### Electron affinity, band gap and ionisation energy of films that contain tellurium

The table covers 13 films that contain tellurium. Each row gives electron affinity, band gap and ionisation energy as calculated with r2SCAN, using GPAW 26.7.0. These values use structures that I first relax with PBE.

| crystal | crystal structure | film | electron affinity (eV) | band gap (eV) | ionisation energy (eV) |
|---|---|---|---|---|---|
| Tl6TeO6(0001) | R-3 | 3.7 Å | 1.784 | 3.762 | 5.545 |
| BaCd2TeC(11-20) | P3m1 | 4.4 Å | 2.609 | 0.809 | 3.418 |
| Mg3TeSeS(11-20) | P3m1 | 8.6 Å | 3.114 | 2.878 | 5.992 |
| ZnBeTeS(11-20) | R3m | 7.8 Å | 3.218 | 2.358 | 5.576 |
| MgCdTe2(11-20) | P3m1 | 9.3 Å | 3.502 | 2.453 | 5.955 |
| GaCuTe2(110) | I-42d | 8.6 Å | 3.867 | 1.085 | 4.951 |
| Ge2SnTe3(11-20) | – | 13 Å, Sn at the surface | 3.889 | 0.321 | 4.210 |
| InCuTe2(110) | I-42d | 8.9 Å | 3.967 | 0.929 | 4.896 |
| AlCuTe2(110) | I-42d | 10.8 Å | 4.063 | 1.166 | 5.229 |
| ZnHgTeSe(11-20) | R3m | 6.6 Å | 4.085 | 1.466 | 5.551 |
| GeTe(11-20) | R3m | 12.7 Å | 4.104 | 0.825 | 4.930 |
| CdTe(10-10) | wurtzite | 16.2 Å | 4.108 | 1.466 | 5.575 |
| ZrGeTe4(110) | Cmc2_1 | 11.5 Å | 4.340 | 0.550 | 4.889 |

Crystals with a higher ionisation energy mostly have a larger band gap as well, though not without exception. Compare ZnBeTeS(11-20) with Tl6TeO6(0001). The ionisation energy is 5.576 eV for ZnBeTeS(11-20) and 5.545 eV for Tl6TeO6(0001). The band gap is 2.358 eV and 3.762 eV. So ZnBeTeS(11-20) has the higher ionisation energy and yet the smaller band gap.